The maximum gap near the Fermi level and maximum atomic spin moment listed here for 9 point defects in crystals that contain oxygen are calculated values (PBE, GPAW 26.7.0).

```
crystal    crystal structure                                                                               defect  max. gap near the Fermi level (eV)  max. spin moment of an atom (μB)
MgCdSn2O6                 R3                                    Mg-on-Sn antisite (site 1 of 2), cell of 40 atoms                               1.580                             0.129
TiSi2O6                   C2                                                                              16.7% P                               0.935                             0.298
AlInCu2O4               C2/m                                                                               25% Pd                               0.234                             0.359
SnO2                    Cmmm  Sn vacancy (site 2 of 2), −2.4% biaxial strain in the (110) plane, cell of 23 atoms                               1.329                             0.404
SiGeO4                  Cmmm                                                           Fe-doped, cell of 24 atoms                               0.498                             1.618
ScInCdO4                Imma                                                         Cd vacancy, cell of 27 atoms                               1.617                             0.274
TiO2                    Pbcn                                                                             12.5% Nb                               2.563                             0.167
BaTiAl2O6                R-3                                                           Ge-doped, cell of 40 atoms                               3.071                             0.239
SrTiO3      cubic perovskite                                                         Sr vacancy, cell of 39 atoms                               1.996                             0.000
```

On the whole, the maximum atomic spin moment is smaller for crystals whose maximum gap near the Fermi level is larger. The tendency fails for Ge-doped BaTiAl2O6 compared with the Mg-on-Sn antisite in MgCdSn2O6. Its maximum gap near the Fermi level is larger (3.071 eV against 1.580 eV), but its maximum atomic spin moment is larger (0.239 μB against 0.129 μB).